Volume per atom and density computed for a set of crystals that contain phosphorus

Computed values of the volume per atom and density are given for 8 crystals that contain phosphorus. We used PBE within VASP. The mean atomic mass column requires no calculation. The formula alone determines it.

| crystal | structure | mean atomic mass (u) | volume per atom (Å³) | density (g/cm³) |
|---|---|---|---|---|
| BP2 | I4/mcm | 24.25 | 11.6 | 3.47 |
| B2SbP3 | P6mm | 39.38 | 15.4 | 4.25 |
| Si4P | P-1 | 28.66 | 15.9 | 3.00 |
| SiP7 | P4mm | 30.61 | 18.7 | 2.73 |
| GaP | C222 | 50.35 | 19.0 | 4.41 |
| BiP3 | Cu3Au type | 75.48 | 19.4 | 6.46 |
| NbP2 | P4_2/nnm | 51.62 | 20.5 | 4.17 |
| Ca3AsP | Pm-3m | 45.23 | 30.4 | 2.47 |

A higher mean atomic mass usually goes with a larger volume per atom in this set. BiP3 and Ca3AsP form an exception. BiP3 leads in mean atomic mass, with 75.48 u against 45.23 u. Its volume per atom is smaller nonetheless, with 19.4 Å³ against 30.4 Å³. The volume per atom spans from 11.6 Å³ for BP2 to 30.4 Å³ for Ca3AsP.